# Crystals of space group Pca2_1: density, lattice parameter b and lattice parameter c

Here we give the density, lattice parameter b and lattice parameter c of 11 crystals of space group Pca2_1. The values come from PBEsol calculations in the unnamed code.

```
crystal  density (g/cm³)  b (Å)  c (Å)
HfO2              10.572   5.02   5.04
ZrO2               6.081   5.05   5.07
ZnAlNO             4.610   6.30   5.10
NiAsP              6.386   5.55   5.55
PdSeS              6.048   5.71   5.62
TiS2               3.706   5.79   5.77
NiBiP              9.293   5.85   6.08
HfS2               7.017   5.98   6.08
ZrS2               4.423   6.01   6.08
PdSnS              7.488   6.12   6.09
HfSe2              8.405   6.29   6.39
```

The lattice parameter b ranges from 5.02 Å for HfO2 to 6.30 Å for ZnAlNO. The table shows a trend. When the lattice parameter c is larger, the lattice parameter b is mostly larger too. Compare NiBiP and ZnAlNO: lattice parameter c 6.08 Å and 5.10 Å, lattice parameter b 5.85 Å and 6.30 Å. Here the crystal with the larger lattice parameter c has the smaller lattice parameter b, against the trend.